Table of mean nearest-neighbour distance and surface energy for films with (111) faces

Listed are 15 films with (111) faces with their mean nearest-neighbour distance and surface energy, each calculated with MEAM in LAMMPS 22 Jul 2025.

```
crystal	crystal structure	film	mean nearest-neighbour distance (Å)	surface energy (J/m²)
Fe(111)	bcc	4.9 Å	2.404	2.5
MnNi3(111)	Cu3Au type	8.2 Å	2.487	1.6
Co(111)	Fd-3m	13.2 Å	2.391	1.9
Ni(111)	fcc	16.3 Å	2.478	1.6
Ni3Cu(111)	Cu3Au type	8.1 Å	2.473	1.4
Pt(111)	fcc	6.8 Å	2.770	1.7
W(111)	bcc	4.6 Å	2.526	4.1
Cr(111)	bcc	9.9 Å	2.397	2.5
NiCu3(111)	Cu3Au type	6.1 Å	2.497	1.2
FePd3(111)	Cu3Au type	9.0 Å	2.694	1.8
CoCu3(111)	Cu3Au type	8.2 Å	2.500	1.3
Cu3Pd(111)	Cu3Au type	8.4 Å	2.512	1.3
Mo(111)	bcc	5.4 Å	2.693	3.0
Ag(111)	fcc	21.5 Å	2.861	0.8
Cu3Pt(111)	Cu3Au type	8.5 Å	2.560	1.4
```

No evident pattern links the surface energy to the mean nearest-neighbour distance among these crystals. Among the crystals, 5 contain copper. Their mean surface energy is 1.3 J/m², that of the others 2.1 J/m². The surface energy of W(111), 4.1 J/m², is the highest in the table, and that of Ag(111), 0.8 J/m², is the lowest.